## Point defects in crystals that contain tungsten compared by distance to the site's neighbours and maximum atomic spin moment

For 6 point defects in crystals that contain tungsten, the distance to the site's neighbours and maximum atomic spin moment were calculated with r2SCAN in the unnamed code, and the results are collected below.

| crystal | crystal structure | defect | mean distance to neighbours (Å) | max. spin moment of an atom (μB) |
|---|---|---|---|---|
| W | bcc | Gd-doped, cell of 32 atoms | 2.82 | 7.066 |
| TaWMo2N4 | P-6m2 | Mn-doped, cell of 32 atoms | 2.25 | 3.583 |
| WN | WC type | Mn-doped, cell of 36 atoms | 2.24 | 3.646 |
| ZnWO4 | P2/c | 6.25% N | 2.05 | 0.628 |
| CaWO4 | I4_1/a | Ta-doped, cell of 24 atoms | 1.87 | 0.156 |
| WO3 | P6/mmm | 11.1% Mn | 1.85 | 2.432 |

At 2.82 Å, the distance to the site's neighbours of Gd-doped W is the largest in the table. At the other end stands WO3 with 11.1% Mn, whose distance to the site's neighbours of 1.85 Å is the smallest. Crystals with a larger maximum atomic spin moment tend to have a larger distance to the site's neighbours as well.

Not every pair fits, however. Compared with Mn-doped TaWMo2N4, Mn-doped WN has the larger maximum atomic spin moment, 3.646 μB against 3.583 μB, and still its distance to the site's neighbours of 2.24 Å is smaller than the 2.25 Å of Mn-doped TaWMo2N4. The 3 crystals that contain oxygen have a mean distance to the site's neighbours of 1.92 Å, against 2.44 Å for the others.